The following table holds formation energy, density and volume per atom of 8 crystals that contain boron, as computed with PBEsol in VASP. We take the mean atomic mass from the formula, not from the calculations.

| crystal | structure | formation energy (eV/atom) | mean atomic mass (u) | density (g/cm³) | volume per atom (Å³) |
|---|---|---|---|---|---|
| InB3Sb4 | P-43m | 0.526 | 79.3 | 6.067 | 21.70 |
| Ga3B2As5 | R3m | -0.011 | 60.5 | 5.311 | 18.93 |
| ScBP2 | P3m1 | -0.240 | 29.4 | 3.120 | 15.66 |
| Cu4BN2Cl | P4/mmm | 0.144 | 41.1 | 5.764 | 11.83 |
| Na4InBH8Cl2O8 | P-4m2 | -1.528 | 17.7 | 2.531 | 11.61 |
| Al3GaInB3N8 | Pm | -0.862 | 25.6 | 4.606 | 9.24 |
| MgB2H8 | P4_2nm | -0.196 | 4.9 | 0.978 | 8.33 |
| B4C | Cm | -0.108 | 11.1 | 2.556 | 7.18 |

For the formation energy, InB3Sb4 leads the table with 0.526 eV/atom, and Na4InBH8Cl2O8 comes last with -1.528 eV/atom. The density and the formation energy tend to rise together here: a higher density usually comes with a higher formation energy. Compare Al3GaInB3N8 with MgB2H8: the density of Al3GaInB3N8 is higher (4.606 g/cm³ against 0.978 g/cm³), and still its formation energy is lower, at -0.862 eV/atom against -0.196 eV/atom. Mean formation energy: -0.621 eV/atom for the 3 crystals that contain indium, -0.082 eV/atom for all others. Na4InBH8Cl2O8 matches B4C closely in density (2.531 g/cm³ against 2.556 g/cm³) but not in formation energy, where it has -1.528 eV/atom against -0.108 eV/atom.